### Maximum atomic spin moment and maximum gap near the Fermi level of point defects in crystals that contain hafnium

Collected below are 9 point defects in crystals that contain hafnium and their maximum atomic spin moment and maximum gap near the Fermi level, each value the result of an AM05 calculation in VASP 6.6.1. The structures themselves come from an earlier relaxation with PBE.

| crystal | crystal structure | defect | max. spin moment of an atom (μB) | max. gap near the Fermi level (eV) |
|---|---|---|---|---|
| Na3HfF8 | Cmcm | F vacancy (next to 2 F and 4 Na), cell of 23 atoms | 0.4 | 5.6 |
| HfSiO4 | I4_1/amd | Si vacancy, cell of 35 atoms | 0.7 | 4.3 |
| Hf2SiGeO8 | I-4 | In-doped, cell of 24 atoms | 0.1 | 3.6 |
| Hf3TiO8 | P-43m | Ta-doped, cell of 48 atoms | 0.3 | 3.4 |
| Zr3HfO8 | P-42m | Nb-doped, cell of 24 atoms | 0.7 | 3.2 |
| Zr2HfTiSi4O16 | C2 | Si vacancy (site 1 of 3), cell of 23 atoms | 0.6 | 2.3 |
| Li2HfWO6 | R3 | Pd-doped, cell of 40 atoms | 0.7 | 0.7 |
| HfGe5N8 | Pm | C-doped, cell of 28 atoms | 0.4 | 0.4 |
| HfGeO4 | Cmmm | 12.5% N | 0.5 | 0.3 |

No clear pattern links maximum gap near the Fermi level and maximum atomic spin moment among these crystals.